Calculated band gaps of crystals of space group R3m

Calculations with VASP at the SCAN level have now been completed for 7 crystals of space group R3m, and the table gives their band gaps. Relaxation of the structures had been done with PBE before this step. Unlike the other columns, the mean atomic mass comes from the formula and not from the calculations.

```json
[
  {"crystal": "Bi3Sb5", "mean atomic mass (u)": 154.47, "band gap (eV)": 0.00},
  {"crystal": "AlIn3N4", "mean atomic mass (u)": 53.43, "band gap (eV)": 0.29},
  {"crystal": "SrCaBr2Cl2", "mean atomic mass (u)": 59.73, "band gap (eV)": 5.14},
  {"crystal": "GaInP2", "mean atomic mass (u)": 61.62, "band gap (eV)": 0.81},
  {"crystal": "AlMo4Se8", "mean atomic mass (u)": 80.20, "band gap (eV)": 0.40},
  {"crystal": "MgRhP2", "mean atomic mass (u)": 47.29, "band gap (eV)": 0.00},
  {"crystal": "ScGaIn3N5", "mean atomic mass (u)": 52.92, "band gap (eV)": 0.53}
]
```

In this table, mean atomic mass and band gap show no clear relation to each other.